The table below lists the surface energy, mean nearest-neighbour distance and work function of 12 films with (010) faces, calculated with PBEsol in GPAW 26.7.0.

```
crystal         crystal structure    film  surface energy (J/m²)  mean nearest-neighbour distance (Å)  work function (eV)
Si2GeC(010)                    Cm   5.1 Å                    1.3                                 2.00                 5.1
TiVSi4(010)                  Amm2   6.9 Å                    2.0                                 2.45                 4.6
SrCaCdPt2(010)               Imm2  11.7 Å                    1.0                                 2.77                 3.3
Mo2Si3Ge(010)                Amm2   9.1 Å                    2.3                                 2.54                 4.3
TiSe(010)                    Pnma   3.4 Å                    0.8                                 2.54                 4.1
NbWSi3Ge(010)                Amm2   6.9 Å                    2.3                                 2.58                 4.3
CuAuSn2(010)                 Pnnm   7.3 Å                    0.8                                 2.64                 4.3
Hf4ZnSn(010)                 C2/m   7.3 Å                    2.0                                 2.87                 3.8
CoNiSiGe(010)              Pmn2_1   5.3 Å                    2.3                                 2.32                 4.8
TaNbAs2(010)                 Imm2   5.2 Å                    2.6                                 2.55                 4.5
MgCu2O3(010)                 Pmmn   4.7 Å                    1.5                                 2.01                 5.7
InCoAuBi(010)              Pmn2_1   7.1 Å                    1.0                                 2.62                 4.3
```

Of the crystals in the table, MgCu2O3(010) has the largest work function at 5.7 eV, and SrCaCdPt2(010) the smallest at 3.3 eV. A larger mean nearest-neighbour distance mostly goes together with a smaller work function in this table. Not every pair follows the trend, however. NbWSi3Ge(010) has a larger mean nearest-neighbour distance than TiSe(010), with 2.58 Å compared with 2.54 Å, but its work function of 4.3 eV is larger than the 4.1 eV of TiSe(010).